## Crystals of two elements and their densities

Below you'll find 9 crystals of two elements with their densities. These are calculated values. The method was r2SCAN+rVV10, run in the unnamed code. The mean atomic mass is simply taken from the composition.

| crystal | density (g/cm³) | mean atomic mass (u) |
|---|---|---|
| K2S (antifluorite) | 1.84 | 36.8 |
| V2O5 (P2_1/m) | 3.88 | 26.0 |
| SnH2 (rutile) | 4.89 | 40.2 |
| Cu2O (Pn-3m) | 6.28 | 47.7 |
| MoSi2 (Fddd) | 6.36 | 50.7 |
| NiO (rock salt) | 6.82 | 37.3 |
| SnO (NiAs type) | 6.99 | 67.4 |
| PtSe2 (P6_3/mmc) | 9.30 | 117.7 |
| Rh2Ge (Pnma) | 11.20 | 92.8 |

Crystals with a higher density mostly have a higher mean atomic mass as well. It is a tendency, not a strict rule. Against this, NiO has a higher density than Cu2O (6.82 g/cm³ against 6.28 g/cm³). Its mean atomic mass, 37.3 u, is lower than that of Cu2O, 47.7 u. Why is Cu2O less dense than NiO, although its atoms are heavier? The volume per atom explains it fully. For Cu2O it is 12.6 Å³, and for NiO it is 9.1 Å³. Density is mean atomic mass over volume per atom, so the larger volume more than offsets the larger mass.